# Density and volume per atom across crystals of space group Cmce that contain bismuth

For 8 crystals of space group Cmce that contain bismuth, the density and volume per atom were calculated with PBEsol, using VASP. The results are collected in the table that follows. Unlike the other columns, the mean atomic mass was not calculated but derived from each formula.

| crystal | density (g/cm³) | volume per atom (Å³) | mean atomic mass (u) |
|---|---|---|---|
| MoBi2O6 | 8.505 | 13.23 | 68 |
| Bi2TeO6 | 8.830 | 13.40 | 71 |
| WBi2O6 | 9.603 | 13.41 | 78 |
| Ag2AuBi2 | 12.232 | 22.55 | 166 |
| YBi2 | 9.591 | 29.25 | 169 |
| LaBi2 | 9.694 | 31.80 | 186 |
| LuBi2 | 11.590 | 28.32 | 198 |
| Bi | 11.245 | 30.86 | 209 |

The largest volume per atom in the table belongs to LaBi2 (31.80 Å³), the smallest to MoBi2O6 (13.23 Å³). A higher mean atomic mass usually goes along with a larger volume per atom, although the pattern is not strict.

The tendency does not hold everywhere. For LuBi2, the mean atomic mass is 198 u, above the 169 u of YBi2, but the volume per atom of LuBi2, 28.32 Å³, is smaller than that of YBi2, 29.25 Å³. A mean volume per atom of 13.35 Å³ is found for the 3 entries that contain oxygen, compared with 28.56 Å³ for the rest.